# Table of maximum shift of a host atom and maximum gap near the Fermi level for lithium interstitials

For each of 7 lithium interstitials, the following table gives the maximum shift of a host atom and maximum gap near the Fermi level as calculated with LDA in the unnamed plane-wave code.

\begin{tabular}{lrrrr}
\hline
crystal & crystal structure & defect & max. shift of a host atom (Å) & max. gap near the Fermi level (eV) \\
\hline
Al3GaO6 & R3 & Li interstitial, cell of 41 atoms & 0.30 & 4.65 \\
Si11Sn & R3 & Li interstitial, cell of 49 atoms & 0.09 & 0.21 \\
Ba2I2O & Ibam & Li interstitial, cell of 31 atoms & 0.23 & 2.62 \\
Sc3Al3GaIn4BN12 & P3 & Li interstitial, cell of 25 atoms & 0.23 & 1.15 \\
Na3ClO & Pm-3m & Li interstitial, cell of 41 atoms & 0.47 & 2.05 \\
ZnCd3Te4 & P-43m & Li interstitial, cell of 33 atoms & 0.06 & 0.73 \\
Y2O3 & R-3c & Li interstitial, cell of 31 atoms & 0.35 & 3.91 \\
\hline
\end{tabular}

Across the table, the maximum gap near the Fermi level ranges from 0.21 eV for the Li interstitial in Si11Sn to 4.65 eV for the Li interstitial in Al3GaO6. Crystals with a larger maximum shift of a host atom tend to have a larger maximum gap near the Fermi level as well. An exception is the Li interstitial in Na3ClO: its maximum shift of a host atom (0.47 Å) is larger than that of the Li interstitial in Al3GaO6 (0.30 Å), yet its maximum gap near the Fermi level, 2.05 eV, is smaller than that of the Li interstitial in Al3GaO6 (4.65 eV). Averaged over the 4 entries that contain oxygen, the maximum gap near the Fermi level is 3.31 eV, whereas the remaining crystals average 0.70 eV.